The 7 crystals of space group Cm in the table below are compared by their band gaps, which were computed with CP2K at the PBE level. For the structures, I used geometries that had been relaxed earlier with PBEsol. The mean atomic mass is included for comparison, and it is obtained from the chemical formula rather than from the calculations.

```
crystal     band gap (eV)  mean atomic mass (u)
TiSiC2              0.859                  25.0
Al3InN4             2.374                  31.5
ScInBN3             1.720                  35.4
AlGaSe3             0.719                  66.7
Ge7Sn               0.000                  78.4
Sr5W5Si6            0.000                  95.4
TiTa2PbSe8          0.000                 104.1
```

There is a tendency in the table for a higher mean atomic mass to go together with a smaller band gap, even if not every crystal fits it. Al3InN4 does not follow this trend, however: its mean atomic mass is higher than that of TiSiC2 (31.5 u against 25.0 u), yet its band gap, 2.374 eV, is larger than the 0.859 eV of TiSiC2.